Computed maximum gap near the Fermi level, change in volume per atom and distance to the site's neighbours of selected point defects in crystals that contain nitrogen

The table below lists the maximum gap near the Fermi level, change in volume per atom and distance to the site's neighbours of 15 point defects in crystals that contain nitrogen, calculated with PBEsol in VASP.

```
crystal     crystal structure                                                                 defect  max. gap near the Fermi level (eV)  change in volume (%)  mean distance to neighbours (Å)
Zr2SN2                   C2/m  As-doped, +2.4% biaxial strain in the (11-20) plane, cell of 35 atoms                                0.41                  0.14                            3.211
Y3Sc2InN6                P2/m                                             Mg-doped, cell of 24 atoms                                0.70                  0.10                            2.388
Y2ScInN4                  R3m                                                                6.25% O                                0.76                 -0.37                            2.387
Ge3N4                    P31c                                              S-doped, cell of 28 atoms                                1.40                  2.81                            2.341
GaN                  wurtzite                                              S-doped, cell of 36 atoms                                1.66                  4.35                            2.276
Sc2InN3                 P-3m1                                              C-doped, cell of 24 atoms                                0.75                  0.91                            2.275
AlN               zinc blende                                             Si-doped, cell of 32 atoms                                1.44                  5.45                            2.265
Sc2Al3InN6               P31m                                              C-doped, cell of 36 atoms                                2.08                  0.85                            2.085
YGa4InN6                 P3m1                                              C-doped, cell of 36 atoms                                1.03                  0.38                            2.049
GaAlN2                   P3m1                                                                12.5% C                                0.78                  1.19                            1.999
Al5InN6                  P3m1                                                                4.17% O                                0.81                  0.58                            1.974
Si2GeN4                  Imma                                                                12.5% C                                0.79                  2.10                            1.940
Mg2SiSnN4                 I-4                                             Ge-doped, cell of 32 atoms                                2.31                 -2.21                            1.883
La2Si3N4O3            P-42_1m                                                                8.33% B                                2.46                 -1.29                            1.593
BN                   wurtzite                                                                6.25% C                                4.48                  0.89                            1.579
```

As a rule, though with some exceptions, the crystals with the larger distances to the site's neighbours have the smaller maximum gaps near the Fermi level. Not every pair follows the pattern. For S-doped GaN and GaAlN2 with 12.5% C, the distances to the site's neighbours are 2.276 Å and 1.999 Å, so S-doped GaN has the larger distance to the site's neighbours, yet the maximum gaps near the Fermi level are 1.66 eV and 0.78 eV, and the maximum gap near the Fermi level of S-doped GaN is the larger one. Likewise, Si-doped AlN has a larger distance to the site's neighbours than Si2GeN4 with 12.5% C (2.265 Å and 1.940 Å), and yet the maximum gap near the Fermi level of Si-doped AlN, 1.44 eV, is larger than that of Si2GeN4 with 12.5% C, 0.79 eV. The 3 crystals that contain silicon have a mean distance to the site's neighbours of 1.805 Å, and the others one of 2.236 Å.